The table below gathers 9 crystals that contain tungsten and gives their effective hole mass and minimum direct gap, all calculated with LDA in GPAW. All values refer to crystal structures that were relaxed beforehand with PBE+D3(BJ).

```
crystal,hole mass (mₑ),minimum direct gap (eV)
WMoTeSe3 (P2/m),1.123,0.96
WMoTe4 (Cm),1.454,0.94
W2Mo2SeS7 (P3m1),0.858,1.08
WMo3S8 (Pmm2),0.695,1.37
WMo4S10 (Cm),0.665,1.22
W4Se7S (Pm),0.824,1.04
WMoS4 (Cm),0.668,1.54
W4TeSe7 (Cm),0.918,1.06
W2Se3S (Pmn2_1),0.787,1.10
```

At one end of the range stands WMoTe4, whose effective hole mass of 1.454 mₑ is the largest here. At the other end is WMo4S10, with 0.665 mₑ. As a rule, crystals with a larger minimum direct gap here have a smaller effective hole mass, though the pattern is not without exceptions. Not every crystal follows suit. Although W2Mo2SeS7 exceeds W4Se7S in minimum direct gap, with 1.08 eV against 1.04 eV, its effective hole mass of 0.858 mₑ is larger than that of W4Se7S, which is 0.824 mₑ. Among the 6 entries that contain sulfur, the mean effective hole mass is 0.750 mₑ, while for the others it is 1.165 mₑ.